Defect formation energy, maximum shift of a host atom and outward shift of the neighbours of point defects in crystals that contain antimony

Calculations with r2SCAN, performed in VASP, provide the defect formation energy, maximum shift of a host atom and outward shift of the neighbours of the 9 point defects in crystals that contain antimony gathered in the following table.

| crystal | crystal structure | defect | defect formation energy (eV) | max. shift of a host atom (Å) | mean outward shift of neighbours (Å) |
|---|---|---|---|---|---|
| MgCuSb | half-Heusler | Mg vacancy, cell of 23 atoms | 1.0 | 0.06 | -0.1 |
| Ga2In3Sb2As3 | R3m | As-on-In antisite (next to 1 As and 3 Sb), cell of 30 atoms | 1.4 | 0.08 | 0.0 |
| Li3Sb | Cu3Au type | Li vacancy (site 1 of 2), cell of 31 atoms | 1.2 | 0.12 | 0.0 |
| BiSbS3 | – | Sb-on-S antisite (next to 1 Bi and 2 Sb), sheet, cell of 20 atoms | 1.4 | 0.13 | 0.0 |
| Al4SbAsP2 | R3m | P-on-Al antisite (next to 1 As and 3 Sb), cell of 32 atoms | 1.9 | 0.17 | 0.1 |
| BiSbTe2Se | – | Se-on-Te antisite (site 1 of 4), sheet, cell of 20 atoms | -0.1 | 0.17 | 0.0 |
| Ga3Sb2As | I-4m2 | As vacancy, cell of 29 atoms | 3.6 | 0.47 | -0.3 |
| Al7GaSb4As4 | Cm | As vacancy (site 2 of 4), cell of 31 atoms | 3.8 | 0.48 | -0.1 |
| Sb2AsS2 | C2/m | As vacancy, cell of 29 atoms | 1.6 | 1.00 | -0.1 |

At one end of the range stands the As vacancy in Sb2AsS2, with a maximum shift of a host atom of 1.00 Å, and at the other the Mg vacancy in MgCuSb, with 0.06 Å. On the whole, the maximum shift of a host atom is larger where the defect formation energy is higher, although the trend is not strict. Among the departures from this tendency is the As-on-In antisite in Ga2In3Sb2As3. Its defect formation energy of 1.4 eV exceeds the -0.1 eV of the Se-on-Te antisite in BiSbTe2Se, whereas its maximum shift of a host atom (0.08 Å) is smaller than the 0.17 Å found for the Se-on-Te antisite in BiSbTe2Se. Averaged over the 5 crystals that contain arsenic, the maximum shift of a host atom is 0.44 Å, while the remaining crystals average 0.12 Å. The defect energies are for neutral defects, with atoms exchanged with the pure elements.